The table lists the distance to the site's neighbours and change in volume per atom of 9 point defects in crystals that contain iron, calculated with PET-MAD-S 1.6 in UPET 0.3.1.

```
crystal    crystal structure                                           defect  mean distance to neighbours (Å)  change in volume (%)
LiFeP                 P4/nmm                                         12.5% Sb                           2.4724                   4.0
LaFe4P12                Im-3                                         12.5% Al                           2.4626                   2.4
FeSi               CsCl type                       As-doped, cell of 32 atoms                           2.3765                   1.2
Be5Al4Fe2               C2/m                       Li-doped, cell of 33 atoms                           2.2516                   0.9
VAlFe2                  Immm  6.25% Zn, +2% biaxial strain in the (110) plane                           2.5475                   0.5
FeTe2                   Pnnm                                         12.5% Co                           2.5842                   0.3
Zr2Fe                 I4/mcm                       Mn-doped, cell of 24 atoms                           2.7409                   0.2
Zr6FeTe2               P-62m                       Br-doped, cell of 27 atoms                           2.9878                  -1.0
TiFe2Sn              Heusler                                           25% Al                           2.5258                  -2.3
```

Crystals with a larger distance to the site's neighbours tend to have a smaller change in volume per atom. The tendency does not hold for LiFeP with 12.5% Sb and Li-doped Be5Al4Fe2. Although LiFeP with 12.5% Sb has a larger distance to the site's neighbours, 2.4724 Å against 2.2516 Å, its change in volume per atom of 4.0 % is larger than the 0.9 % of Li-doped Be5Al4Fe2. Although VAlFe2 with 6.25% Zn and TiFe2Sn with 25% Al are close in distance to the site's neighbours (2.5475 Å against 2.5258 Å), their changes in volume per atom are 0.5 % and -2.3 %. The largest change in volume per atom in the table belongs to LiFeP with 12.5% Sb, at 4.0 %, and the smallest to TiFe2Sn with 25% Al, at -2.3 %.